### Computed density of states near the Fermi level, volume per atom and formation energy of crystals that contain antimony

The data cover 15 crystals that contain antimony. For each one the table gives the density of states near the Fermi level, volume per atom and formation energy. We calculated them with PBEsol, using GPAW.

| crystal | structure | DOS within 0.2 eV of the Fermi level (states/eV per atom) | volume per atom (Å³) | formation energy (eV/atom) |
|---|---|---|---|---|
| Al2BSb2As | P3m1 | 0.097 | 23.79 | 0.268 |
| BSbP2 | P3m1 | 0.381 | 17.24 | 0.188 |
| In4Sb3N | P-4m2 | 0.215 | 28.47 | 0.153 |
| InAuSb2 | P-4m2 | 0.486 | 31.33 | 0.077 |
| Au5Sb | R32 | 0.302 | 18.32 | 0.020 |
| In2SbAs | P4/mmm | 0.579 | 25.05 | 0.006 |
| Li4SiSnSb4 | Amm2 | 0.275 | 23.45 | −0.061 |
| In2SbP | P3m1 | 0.052 | 29.56 | −0.090 |
| CuAuSnSb | P3m1 | 0.416 | 20.73 | −0.111 |
| Ni3Sb | Cu3Au type | 0.876 | 12.43 | −0.181 |
| Ni3Sb | Pmmn | 0.717 | 12.39 | −0.191 |
| In2Ni3Pd3Sb2 | Pmm2 | 0.512 | 16.95 | −0.243 |
| CaAlCuSb2 | P3m1 | 0.111 | 25.27 | −0.379 |
| Rb4Sb3Br3 | Cm | 0.433 | 46.50 | −0.960 |
| LaSb | rock salt | 0.153 | 33.52 | −1.258 |

The highest formation energy belongs to Al2BSb2As (0.268 eV/atom). The lowest formation energy belongs to LaSb (−1.258 eV/atom). The density of states near the Fermi level does not follow the formation energy in any clear way in these data.